**Calculated mean nearest-neighbour distance and electron affinity for sheets that contain selenium**

The table lists the mean nearest-neighbour distance and electron affinity of 10 sheets that contain selenium, calculated with r2SCAN in VASP 6.6.1.

```
crystal      mean nearest-neighbour distance (Å)  electron affinity (eV)
Pb2SeS                                    2.7243                   2.767
GaIn5Te3Se3                               2.6446                   4.017
Mo2SeS3                                   2.4238                   4.276
Pt3Te2Se2S2                               2.4750                   4.420
GeBiSbSe4                                 2.7892                   4.741
Sn3Te2Se4                                 2.7570                   5.298
GeSn2Se6                                  2.6340                   5.483
Zr3PtSeS7                                 2.4848                   5.496
Ti2SeS3                                   2.4396                   5.658
ZrSnSe2S2                                 2.6233                   6.200
```

No crystal in the table exceeds the electron affinity of ZrSnSe2S2, 6.200 eV, and none falls below that of Pb2SeS, 2.767 eV. Knowing the mean nearest-neighbour distance of a crystal in this table says little about its electron affinity.